### Worked example: gap between filled and empty levels and maximum atomic spin moment of point defects in crystals that contain nitrogen

The gap between filled and empty levels and maximum atomic spin moment of 13 point defects in crystals that contain nitrogen appear in the table that follows. They come from calculations with PBE+D3, carried out in SIESTA 5.4.2. All geometries were taken from earlier relaxations with PBEsol.

```
crystal     crystal structure                                      defect  gap between filled and empty levels (eV)  max. spin moment of an atom (μB)
ZnGeN2                   P3m1         Zn-on-Ge antisite, cell of 36 atoms                                      0.00                              0.00
Al5Ga3N8                 P3m1                                    11.1% Pb                                      0.00                              0.22
Mg2SiGeN4                  Pc                  Bi-doped, cell of 32 atoms                                      0.17                              0.23
AlN                  wurtzite                                     6.25% C                                      0.38                              0.51
GaN                  wurtzite            N interstitial, cell of 37 atoms                                      0.00                              0.56
Si3Ge3N8                   C2  Ge vacancy (site 2 of 2), cell of 27 atoms                                      0.00                              0.59
Ge3N4                  P6_3/m                   C-doped, cell of 28 atoms                                      0.52                              0.59
Si5GeN8                  R-3m            N interstitial, cell of 29 atoms                                      0.45                              0.61
GaIn7N8                  P3m1  In vacancy (site 5 of 7), cell of 47 atoms                                      0.00                              0.65
Al3In5N8                   Cm  In vacancy (site 3 of 5), cell of 31 atoms                                      0.00                              0.65
Al2Ga3InN6                 Cm  Al vacancy (site 2 of 2), cell of 35 atoms                                      0.04                              0.68
SiGe5N8                   I-4  Ge vacancy (site 1 of 2), cell of 27 atoms                                      0.00                              0.71
Si3N4                  P6_3/m                Si vacancy, cell of 27 atoms                                      0.00                              0.91
```

No crystal in the table exceeds the maximum atomic spin moment of the Si vacancy in Si3N4, which is 0.91 μB, and none falls below that of the Zn-on-Ge antisite in ZnGeN2, which is 0.00 μB. No clear tendency links the maximum atomic spin moments to the gaps between filled and empty levels of these crystals.